## Table of effective electron mass and band gap, crystals that contain germanium

The table lists effective electron mass and band gap for 15 crystals that contain germanium, calculated with MS2 in VASP. These calculations start from structures relaxed with PBE.

```
crystal	structure	electron mass (mₑ)	band gap (eV)
Zr2Si2GeSnN8	Pm	0.549	2.1
Hf2SiGeO8	I-4	1.296	4.7
Ge2CSO	Cc	0.355	1.8
ZrGeO4	Pmn2_1	0.370	2.1
TiGeO4	Pmn2_1	0.562	1.9
ZrSi2GeSn2N8	Pm	0.287	1.5
Si2GeN4	Pm	0.367	3.7
GeSnO4	Pmn2_1	0.178	1.0
ZrGeO4	Cmmm	0.354	1.6
GeCO4	F-43m	0.507	3.2
TiGe2SnO6	P4/mmm	0.291	1.7
SiGeO4	F-43m	0.456	4.2
SiGeO4	P2_1	0.568	4.4
Mg4SiGeO8	P3m1	0.404	4.1
GeSnO4	F-43m	0.275	2.1
```

The largest effective electron mass in the table belongs to Hf2SiGeO8 (1.296 mₑ), the smallest to GeSnO4 (Pmn2_1) (0.178 mₑ). The table shows a tendency for band gap to follow effective electron mass. Crystals with a larger effective electron mass mostly have a larger band gap.

TiGeO4 and Si2GeN4 break the pattern. Effective electron mass: 0.562 mₑ for TiGeO4, 0.367 mₑ for Si2GeN4. Band gap: 1.9 eV for TiGeO4, 3.7 eV for Si2GeN4, so the band gap of TiGeO4 is smaller. The same break in the trend shows for Zr2Si2GeSnN8 and Mg4SiGeO8. The effective electron mass of Zr2Si2GeSnN8 is larger, 0.549 mₑ against 0.404 mₑ, while its band gap (2.1 eV) is smaller than that of Mg4SiGeO8 (4.1 eV). The effective electron mass of TiGeO4 and SiGeO4 (P2_1) is almost equal, 0.562 mₑ and 0.568 mₑ. Their band gap differs clearly: 1.9 eV against 4.4 eV.